For 13 crystals of the Cu3Au type, the lattice parameter a, longitudinal speed of sound and density given below were calculated with r2SCAN using VASP 6.6.1.

| crystal | a (Å) | longitudinal speed of sound (km/s) | density (g/cm³) |
|---|---|---|---|
| CaIn3 | 4.69 | 3.445 | 6.2 |
| BaIn3 | 5.00 | 3.134 | 6.4 |
| Ti3Hg | 4.12 | 4.924 | 8.2 |
| MnNi3 | 3.55 | 6.095 | 8.6 |
| LuGa3 | 4.17 | 4.069 | 8.8 |
| InAg3 | 4.19 | 3.547 | 9.9 |
| GaRu3 | 3.81 | 5.411 | 11.2 |
| Ni3Pt | 3.62 | 5.180 | 12.9 |
| AuPd3 | 3.97 | 4.202 | 13.7 |
| Pd3Pt | 3.92 | 4.387 | 14.2 |
| Au3Rh | 4.05 | 3.443 | 17.4 |
| NbIr3 | 3.90 | 5.813 | 18.7 |
| AuPt3 | 3.99 | 3.903 | 20.5 |

The lattice parameter a and the longitudinal speed of sound tend to move in opposite directions: a larger lattice parameter a usually means a lower longitudinal speed of sound. Ti3Hg and AuPd3 go against this tendency: Ti3Hg has the larger lattice parameter a (4.12 Å against 3.97 Å), yet its longitudinal speed of sound, 4.924 km/s, is higher than that of AuPd3, 4.202 km/s. The lattice parameter a hardly separates Pd3Pt from NbIr3 (3.92 Å and 3.90 Å), while the longitudinal speed of sound does: 4.387 km/s for Pd3Pt, 5.813 km/s for NbIr3.